The table below lists the heat capacity at 300 K, Debye temperature and mean nearest-neighbour distance of 16 crystals of two elements, all calculated with PBEsol in Quantum ESPRESSO.

```
crystal             isobaric heat capacity at 300 K (J/(K·mol of atoms))  elastic Debye temperature (K)  mean nearest-neighbour distance (Å)
SrLa (P4/mmm)                                                         26                            136                                3.754
BaSe (rock salt)                                                      25                            214                                3.279
ZrTe (WC type)                                                        24                            327                                2.897
ZrAl3 (Cu3Au type)                                                    23                            527                                2.877
ScZn (CsCl type)                                                      25                            388                                2.853
SiSn2 (I4_1/amd)                                                      25                            277                                2.771
Al5W (P6_322)                                                         22                            560                                2.735
SrZn5 (P6/mmm)                                                        25                            310                                2.691
SrSi2 (P4_332)                                                        23                            354                                2.659
IrRu2 (CdI2 type)                                                     25                            530                                2.641
AlRh (NiAs type)                                                      23                            432                                2.559
OsSi (CsCl type)                                                      23                            451                                2.541
ZrN (rock salt)                                                       20                            672                                2.276
NbH2 (fluorite)                                                       10                            589                                1.955
AlN (P4_2/mnm)                                                        15                            832                                1.868
Al2O3 (Cmc2_1)                                                        16                            577                                1.732
```

As a rule, a higher heat capacity at 300 K tends to come with a lower Debye temperature in this table, though not in every case. An exception appears with IrRu2 and SrSi2. Although IrRu2 has the higher heat capacity at 300 K (25 J/(K·mol of atoms) against 23 J/(K·mol of atoms)), its Debye temperature of 530 K is higher than the 354 K of SrSi2.